## Band gaps across crystals of three elements

The table lists the band gaps of 7 crystals of three elements, calculated with HSE06@PBE in GPAW. The structures had been relaxed beforehand with PBEsol. Unlike the other columns, the mean atomic mass follows directly from the formula.

```
crystal	mean atomic mass (u)	band gap (eV)
ZrHf4O10 (C2/m)	64.34	5.60
SrSnO3 (I4/mcm)	50.87	3.45
Ca2SeS (P4/mmm)	47.80	3.23
Na2HgO2 (I4/mmm)	55.71	3.14
KInSe2 (I4/mcm)	77.97	2.58
RbAuBr4 (P2_1/c)	100.34	2.56
Rb2Pt3S4 (Fmmm)	98.27	2.40
```

Of all entries, ZrHf4O10 has the largest band gap, at 5.60 eV, and Rb2Pt3S4 the smallest, at 2.40 eV. On the whole, entries whose band gap is larger show a lower mean atomic mass. ZrHf4O10 runs against this trend: its band gap is larger than that of Ca2SeS (5.60 eV against 3.23 eV), yet its mean atomic mass, at 64.34 u, is higher than the 47.80 u of Ca2SeS. Averaged over the 3 entries that contain oxygen, the band gap is 4.06 eV. For the rest it is 2.69 eV.